In the table that follows, each of 17 lead-doped crystals is listed with its substitution energy and distance to the site's neighbours, as calculated in MACE 0.3.16 with MACE-MPA-0.

\begin{tabular}{lrrrr}
\hline
crystal & crystal structure & defect & substitution energy (eV) & mean distance to neighbours (Å) \\
\hline
InTe & I4/mcm & Pb-doped, cell of 32 atoms & 0.55 & 3.0901 \\
GaInTe2 & – & Pb-doped, sheet, cell of 36 atoms & 0.78 & 2.9605 \\
BiSbS3 & – & Pb-doped, sheet, cell of 20 atoms & -0.05 & 2.9591 \\
SiSn & P3m1 & Pb-doped, cell of 24 atoms & 0.56 & 2.8468 \\
Ga2TeS2 & I4\_1md & Pb-doped, cell of 30 atoms & 1.46 & 2.8422 \\
GaAs & zinc blende & Pb-doped, cell of 32 atoms & 1.40 & 2.7247 \\
AlGa2As3 & P3m1 & Pb-doped, cell of 24 atoms & 1.46 & 2.7052 \\
TaNb3P4 & C2 & Pb-doped, cell of 32 atoms & 4.19 & 2.7037 \\
Al3In3AsP5 & P3m1 & Pb-doped, cell of 48 atoms & 1.07 & 2.6803 \\
TaNbMo2P4 & Amm2 & Pb-doped, cell of 24 atoms & 3.96 & 2.6718 \\
GaInP2 & P3m1 & Pb-doped, cell of 32 atoms & 1.29 & 2.6596 \\
Sc3InN4 & P4/mmm & Pb-doped, cell of 32 atoms & 2.08 & 2.3591 \\
Li7NbO6 & R3 & Pb-doped, cell of 28 atoms & 4.68 & 2.3181 \\
GaIn3N4 & P3m1 & Pb-doped, cell of 32 atoms & 2.33 & 2.3002 \\
ZrHfTi2N4 & Cmmm & Pb-doped, cell of 32 atoms & 7.72 & 2.2983 \\
MgO2 & Pa-3 & Pb-doped, cell of 48 atoms & 3.51 & 2.2374 \\
AlCuSi2N4 & I-4 & Pb-doped, cell of 32 atoms & 5.26 & 2.2239 \\
\hline
\end{tabular}

The substitution energy is highest for Pb-doped ZrHfTi2N4, at 7.72 eV, and lowest for Pb-doped BiSbS3, at −0.05 eV. Broadly speaking, the crystals with a higher substitution energy are those with a smaller distance to the site's neighbours, though the link is a tendency rather than a rule. A case that runs against it is Pb-doped TaNb3P4, whose substitution energy of 4.19 eV exceeds the 2.08 eV of Pb-doped Sc3InN4, while its distance to the site's neighbours of 2.7037 Å is larger than the value for Pb-doped Sc3InN4, 2.3591 Å. Among the crystals, 4 contain nitrogen. Their mean substitution energy is 4.35 eV, against 1.91 eV for the others. Each defect is neutral, and its energy is calculated for atoms exchanged with the pure elements.